# Table of effective electron mass, band gap and mean nearest-neighbour distance for crystals that contain phosphorus

The table below lists the effective electron mass, band gap and mean nearest-neighbour distance of 13 crystals that contain phosphorus, calculated with r2SCAN in VASP.

| crystal | structure | electron mass (mₑ) | band gap (eV) | mean nearest-neighbour distance (Å) |
|---|---|---|---|---|
| Y2ZnP2Br2 | R3m | 0.26 | 0.477 | 2.55 |
| In7As2P5 | C2 | 0.05 | 0.752 | 2.57 |
| Zn3P2 | P4_2/nmc | 0.18 | 0.697 | 2.34 |
| LiPTeO6 | Imma | 0.52 | 2.581 | 1.79 |
| In5AsP4 | R3m | 0.06 | 0.713 | 2.56 |
| In3AgP2Se2 | P-4m2 | 0.06 | 0.425 | 2.58 |
| Li6PIO5 | F-43m | 0.52 | 6.197 | 1.87 |
| Ba3GaPO7 | P6_3mc | 0.54 | 3.682 | 1.88 |
| B6PN5 | Cm | 0.44 | 1.685 | 1.60 |
| In4GeP2Te | I-42m | 0.03 | 0.299 | 2.63 |
| Li2AsPS6 | Cm | 2.39 | 1.764 | 2.16 |
| AlIn2Sb2P | I-4m2 | 0.06 | 0.607 | 2.64 |
| Ca2ZnP2 | I4/mmm | 0.75 | 0.622 | 2.47 |

The largest effective electron mass in the table belongs to Li2AsPS6, at 2.39 mₑ, and the smallest to In4GeP2Te, at 0.03 mₑ. Sorting the table by effective electron mass shows the mean nearest-neighbour distance generally decreasing, with some exceptions. Li2AsPS6 and B6PN5 go against this tendency. Li2AsPS6 has the larger effective electron mass (2.39 mₑ against 0.44 mₑ), yet its mean nearest-neighbour distance is larger (2.16 Å against 1.60 Å). A second departure from the trend is found for Ca2ZnP2 and LiPTeO6. Although the effective electron mass of Ca2ZnP2 is larger (0.75 mₑ compared with 0.52 mₑ), its mean nearest-neighbour distance is larger, at 2.47 Å against 1.79 Å for LiPTeO6. The mean effective electron mass is 1.14 mₑ among the 3 crystals that contain lithium and 0.24 mₑ among the rest.